### Calculated volume per atom, density and density of states near the Fermi level of elemental crystals

The table lists volume per atom, density and density of states near the Fermi level for 12 elemental crystals, calculated with r2SCAN in GPAW 26.7.0.

```json
[
  {"crystal": "Mg (bcc)", "volume per atom (Å³)": 22.537, "density (g/cm³)": 1.8, "DOS within 0.2 eV of the Fermi level (states/eV per atom)": 0.398},
  {"crystal": "Co (fcc)", "volume per atom (Å³)": 10.927, "density (g/cm³)": 9.0, "DOS within 0.2 eV of the Fermi level (states/eV per atom)": 0.662},
  {"crystal": "Sc (fcc)", "volume per atom (Å³)": 25.158, "density (g/cm³)": 3.0, "DOS within 0.2 eV of the Fermi level (states/eV per atom)": 1.915},
  {"crystal": "Al (bcc)", "volume per atom (Å³)": 16.199, "density (g/cm³)": 2.8, "DOS within 0.2 eV of the Fermi level (states/eV per atom)": 0.382},
  {"crystal": "La (bcc)", "volume per atom (Å³)": 38.521, "density (g/cm³)": 6.0, "DOS within 0.2 eV of the Fermi level (states/eV per atom)": 2.736},
  {"crystal": "La (hcp)", "volume per atom (Å³)": 37.993, "density (g/cm³)": 6.1, "DOS within 0.2 eV of the Fermi level (states/eV per atom)": 1.888},
  {"crystal": "In (P6_3/mmc)", "volume per atom (Å³)": 26.027, "density (g/cm³)": 7.3, "DOS within 0.2 eV of the Fermi level (states/eV per atom)": 0.407},
  {"crystal": "In (bcc)", "volume per atom (Å³)": 26.580, "density (g/cm³)": 7.2, "DOS within 0.2 eV of the Fermi level (states/eV per atom)": 0.453},
  {"crystal": "V (hcp)", "volume per atom (Å³)": 13.820, "density (g/cm³)": 6.1, "DOS within 0.2 eV of the Fermi level (states/eV per atom)": 1.747},
  {"crystal": "Sn (P-62m)", "volume per atom (Å³)": 26.930, "density (g/cm³)": 7.3, "DOS within 0.2 eV of the Fermi level (states/eV per atom)": 0.558},
  {"crystal": "Ge (P-62m)", "volume per atom (Å³)": 18.683, "density (g/cm³)": 6.5, "DOS within 0.2 eV of the Fermi level (states/eV per atom)": 0.447},
  {"crystal": "Cd (bcc)", "volume per atom (Å³)": 21.842, "density (g/cm³)": 8.5, "DOS within 0.2 eV of the Fermi level (states/eV per atom)": 0.389}
]
```

The highest density belongs to Co (9.0 g/cm³), the lowest to Mg (1.8 g/cm³). Sorted by volume per atom, the crystals show no clear pattern in density. Density is mean atomic mass over volume per atom. The factor 1.6605 converts u per Å³ into g/cm³.